## Band gaps of crystals of three elements

For 10 crystals of three elements, we calculate the band gaps with LDA, running the calculations in GPAW, and collect the results in the table below. The structures come from an earlier relaxation with PBEsol. The mean atomic mass does not come from the calculations. It follows directly from the chemical formula.

```
crystal,mean atomic mass (u),band gap (eV)
HfW2O6 (C2),71,0.3
Ge3SnO8 (C2/m),39,0.9
Cu6AsP (P4/mmm),61,0.0
B2SbP3 (Cmcm),39,0.0
AlBN2 (Pmc2_1),16,4.0
ZrGeO4 (I4_1/a),38,3.8
NiRuGe2 (Heusler),76,0.0
GaIn3P4 (P-4m2),67,0.6
NbSbS4 (Cmmm),57,0.0
Al4AsP3 (P6_3mc),34,1.6
```

Sort the crystals by mean atomic mass, and their band gaps mostly run the other way. The trend does not hold for GaIn3P4 and B2SbP3. The mean atomic mass of GaIn3P4 (67 u) exceeds that of B2SbP3 (39 u), while the band gap of GaIn3P4 (0.6 eV) is larger than the 0.0 eV of B2SbP3. HfW2O6 likewise defies the tendency when set against NbSbS4. Its mean atomic mass reaches 71 u, while NbSbS4 stops at 57 u. Yet the band gap of HfW2O6, 0.3 eV, is larger than that of NbSbS4, 0.0 eV.